# Point defects in crystals that contain nitrogen, change in volume per atom and distance to the site's neighbours

This entry lists 13 point defects in crystals that contain nitrogen together with their change in volume per atom and distance to the site's neighbours, which I obtained from LDA calculations in the unnamed code.

| crystal | crystal structure | defect | change in volume (%) | mean distance to neighbours (Å) |
|---|---|---|---|---|
| InN | wurtzite | Si-doped, cell of 36 atoms | -2.39 | 1.7897 |
| NbN | WC type | 25% Zn | -1.40 | 2.2268 |
| H4NF | P6_3mc | 12.5% O | -0.66 | 1.5367 |
| Sc2InN3 | P-3m1 | Ge-doped, +3% biaxial strain in the (0001) plane, cell of 24 atoms | -0.58 | 2.2131 |
| Sc3InN4 | Cmmm | O-doped, cell of 32 atoms | -0.26 | 2.2834 |
| MoN | P6_3mc | O-doped, cell of 32 atoms | 0.14 | 2.2040 |
| AlGa2N3 | P3m1 | Ti-doped, cell of 48 atoms | 0.59 | 1.9567 |
| Ta2NbN3 | R32 | Hf-doped, cell of 24 atoms | 0.64 | 2.2342 |
| WMoN2 | P3m1 | B-doped, cell of 32 atoms | 0.65 | 2.1635 |
| Nb2CN | R-3m | Zr-doped, cell of 28 atoms | 0.79 | 2.2341 |
| Al5GaAs3P2N | Cm | Sn-doped, cell of 36 atoms | 2.08 | 2.5533 |
| Zr3Hf3C2N2 | Pm | Se-doped, cell of 30 atoms | 3.81 | 2.4925 |
| Ga4PN3 | P-43m | Se-doped, cell of 32 atoms | 4.57 | 2.4178 |

There is a tendency for the distance to the site's neighbours to be larger in crystals whose change in volume per atom is larger, but it does not hold for every pair. Ti-doped AlGa2N3 does not fit this: its change in volume per atom is larger than that of NbN with 25% Zn (0.59 % against -1.40 %), yet its distance to the site's neighbours is smaller (1.9567 Å against 2.2268 Å). B-doped WMoN2 and O-doped Sc3InN4 are another exception: B-doped WMoN2 has the larger change in volume per atom (0.65 % against -0.26 %), yet its distance to the site's neighbours is smaller (2.1635 Å against 2.2834 Å).